Calculations with PBE in VASP gave the formation energy, density and density of states near the Fermi level of 7 crystals that contain copper, which the table reports.

| crystal | structure | formation energy (eV/atom) | density (g/cm³) | DOS within 0.2 eV of the Fermi level (states/eV per atom) |
|---|---|---|---|---|
| Al4CoNi2Cu | Pmmm | −0.53 | 5.9 | 0.49 |
| InCu2Sb | Pmma | 0.01 | 7.8 | 0.36 |
| In3Cu7 | C2 | 0.07 | 8.6 | 0.27 |
| Cu5Pt | P4/mmm | −0.04 | 11.2 | 0.36 |
| In2Cu | CdI2 type | 0.10 | 7.6 | 0.35 |
| Cu2GeP2Cl2 | Fmm2 | −0.12 | 3.7 | 0.36 |
| TiCoNiCu | P4mm | −0.24 | 7.8 | 0.44 |

Of all entries, Al4CoNi2Cu has the highest density of states near the Fermi level (0.49 states/eV per atom) and In3Cu7 the lowest density of states near the Fermi level (0.27 states/eV per atom). Crystals with a higher formation energy tend to have a lower density of states near the Fermi level.

Compared with In3Cu7, In2Cu has a higher formation energy (0.10 eV/atom against 0.07 eV/atom) but a density of states near the Fermi level that is higher (0.35 states/eV per atom against 0.27 states/eV per atom). This pair runs against the tendency. A mean density of states near the Fermi level of 0.33 states/eV per atom is found for the 3 crystals that contain indium, compared with 0.41 states/eV per atom for the rest.